The following values of Fermi velocity, density and volume per atom were computed for 10 crystals of two elements. All calculations were performed with PW91 in Quantum ESPRESSO 7.5.

```
crystal	structure	mean Fermi velocity (×10⁵ m/s)	density (g/cm³)	volume per atom (Å³)
TiN	rock salt	7.01	5.365	9.6
TaN	rock salt	10.27	15.028	10.8
CoSi2	fluorite	7.38	4.956	12.9
LiZn	Fd-3m	9.90	4.105	14.6
TiSi	Cmmm	4.28	4.297	14.7
ScRu	CsCl type	5.25	7.342	16.5
InRh	CsCl type	3.77	10.693	16.9
CdAg	CsCl type	15.55	9.474	19.3
LaPd2	P6/mmm	4.29	8.500	22.9
AlTl3	P-6m2	8.54	9.388	28.3
```

No clear relation between the density and the Fermi velocity can be seen in this table. At one end of the range lies CdAg, whose Fermi velocity of 15.55 ×10⁵ m/s is the highest in the table. At the other end lies InRh, with 3.77 ×10⁵ m/s.